### Mean nearest-neighbour distance, maximum atomic spin moment and density of states near the Fermi level of films that contain iron

The table lists the mean nearest-neighbour distance, maximum atomic spin moment and density of states near the Fermi level of 10 films that contain iron. All values were calculated with PBEsol in VASP 6.6.1.

| crystal | crystal structure | film | mean nearest-neighbour distance (Å) | max. spin moment of an atom (μB) | DOS within 0.2 eV of the Fermi level (states/eV per atom) |
|---|---|---|---|---|---|
| Fe2Ni3As10(001) | – | 9 Å, Fe at the surface | 2.27 | 1.3 | 0.56 |
| Fe5Co(010) | Cmmm | 17.9 Å | 2.41 | 2.6 | 0.79 |
| CaFe2AsP(100) | I4mm | 7.7 Å | 2.34 | 1.4 | 0.82 |
| Fe2As(100) | P4/nmm | 3.6 Å | 2.36 | 2.3 | 0.82 |
| Fe2NiCu3(010) | – | 11 Å, Fe at the surface | 2.47 | 2.8 | 0.83 |
| FePt(11-20) | R-3m | 5.4 Å | 2.53 | 3.0 | 0.96 |
| FeCoPt2(110) | Pmmm | 8.7 Å | 2.56 | 3.0 | 0.99 |
| Fe4Ni(010) | Fmmm | 7.8 Å | 2.40 | 2.7 | 1.06 |
| FeNi2(110) | Pmmm | 6.0 Å | 2.43 | 2.8 | 1.09 |
| FeCoNi2(110) | P4mm | 6.9 Å | 2.39 | 2.9 | 1.22 |

The range of the density of states near the Fermi level runs from 0.56 states/eV per atom for Fe2Ni3As10(001) to 1.22 states/eV per atom for FeCoNi2(110). The maximum atomic spin moment and the density of states near the Fermi level tend to go together. A larger maximum atomic spin moment mostly comes with a higher density of states near the Fermi level. Compare FePt(11-20) with FeNi2(110). The maximum atomic spin moment of FePt(11-20) is larger, 3.0 μB against 2.8 μB. But the density of states near the Fermi level of FePt(11-20) is lower, 0.96 states/eV per atom against 1.09 states/eV per atom. Consider the 3 crystals that contain arsenic. Their density of states near the Fermi level averages 0.73 states/eV per atom. For all other crystals, the average is 0.99 states/eV per atom.